## Worked example: density, lattice parameter a and formation energy of crystals of space group P3m1 that contain phosphorus

Here we look at 9 crystals of space group P3m1 that contain phosphorus. Their density, lattice parameter a and formation energy, given in the table, come from calculations with vdW-DF-cx carried out in SIESTA 5.4.2.

```
crystal     density (g/cm³)  a (Å)  formation energy (eV/atom)
AlGaPN                3.698  3.539                      -0.488
Ga2In2As3P            5.064  4.152                      -0.237
BiPTe                 7.249  4.142                       0.069
Sr2PH                 2.978  4.398                      -0.914
Pb2PH                 7.860  4.019                       0.239
Al3PN2                2.876  3.320                      -1.003
SrCd2SbP              5.760  4.545                      -0.552
Al3AsPN               3.085  3.689                      -0.573
Ca2PH                 1.933  4.175                      -0.906
```

The lattice parameter a is largest for SrCd2SbP, at 4.545 Å, and smallest for Al3PN2, at 3.320 Å. If we compare the lattice parameter a with the density, no clear pattern emerges from these crystals. We should add that calculations like these do not establish that all of the crystals can be made. Some of them exist only on paper.